Table of band gap, volume per atom, density and effective hole mass for crystals that contain carbon

This table collects calculated values of band gap, volume per atom, density and effective hole mass for 6 crystals that contain carbon. The calculations used PBE+D3 as implemented in SIESTA 5.4.2.

```
crystal	structure	band gap (eV)	volume per atom (Å³)	density (g/cm³)	hole mass (mₑ)
CaCO3	R-3c	4.99	12.45	2.669	2.485
CaCdC2O6	R-3	3.53	12.09	3.742	2.027
SiCO4	C222_1	6.50	9.89	2.914	1.905
CuH4C5SN3	P2_1	1.26	11.53	2.075	1.430
SiC	R3m	1.85	10.53	3.160	0.634
Mg4CBr4	I4/mmm	1.03	19.92	3.972	0.404
```

The effective hole mass ranges from 0.404 mₑ for Mg4CBr4 to 2.485 mₑ for CaCO3. The effective hole mass and the band gap mostly rise together in this table. The tendency does not hold for CaCO3 and SiCO4. Although the effective hole mass is larger for CaCO3, at 2.485 mₑ compared with 1.905 mₑ, its band gap of 4.99 eV is smaller than the 6.50 eV of SiCO4. Of the crystals in the table, 3 contain oxygen. Their effective hole mass averages 2.139 mₑ, against 0.823 mₑ for the others.

With PBE+D3, calculated band gaps usually fall below the measured values.